Calculated minimum direct gaps are given for 14 crystals that contain gallium. The calculations were done with r2SCAN+rVV10 in VASP. The crystal structures were relaxed beforehand with PBE+D3(BJ). This is a different method. The mean atomic mass was not calculated here. It is given by the chemical formula alone.

| crystal | structure | minimum direct gap (eV) | mean atomic mass (u) |
|---|---|---|---|
| Ga2Tl2Se3S | P3m1 | 0.364 | 102.1 |
| GaIn3Te2Se2 | P3m1 | 0.572 | 103.4 |
| Ga2TeSe | P3m1 | 0.623 | 86.5 |
| GaIn3Se4 | P3m1 | 0.704 | 91.3 |
| GaTe | R3m | 0.858 | 98.7 |
| Ga4TeSe2S | P3m1 | 0.940 | 74.6 |
| GaTe | P6_3/mmc | 0.959 | 98.7 |
| GaBPN | P-6m2 | 1.052 | 31.4 |
| Ga6In2Se5S3 | P3m1 | 1.159 | 71.2 |
| ScGaTeSe2 | R3m | 1.491 | 80.0 |
| Ga2SeS | R3m | 1.578 | 62.6 |
| LiGaCl4 | C2/m | 3.715 | 36.4 |
| Ca3Ga2Cl2O5 | I4/mmm | 4.059 | 34.2 |
| GaH4NF4 | I4/mcm | 5.977 | 16.4 |

A tendency is seen between minimum direct gap and mean atomic mass. Where the minimum direct gap is larger, the mean atomic mass is mostly lower. One exception is Ga2SeS compared with GaBPN: Ga2SeS has the larger minimum direct gap of the two (1.578 eV against 1.052 eV), yet its mean atomic mass is higher (62.6 u against 31.4 u). The tendency is likewise broken by GaTe (P6_3/mmc) and Ga2TeSe. For GaTe (P6_3/mmc), a minimum direct gap of 0.959 eV is obtained. For Ga2TeSe, 0.623 eV is obtained. So GaTe (P6_3/mmc) has the larger minimum direct gap. Its mean atomic mass of 98.7 u is still higher than that of Ga2TeSe (86.5 u). Of these crystals, 8 contain selenium. Their mean minimum direct gap is 0.929 eV. For the others, it is 2.770 eV.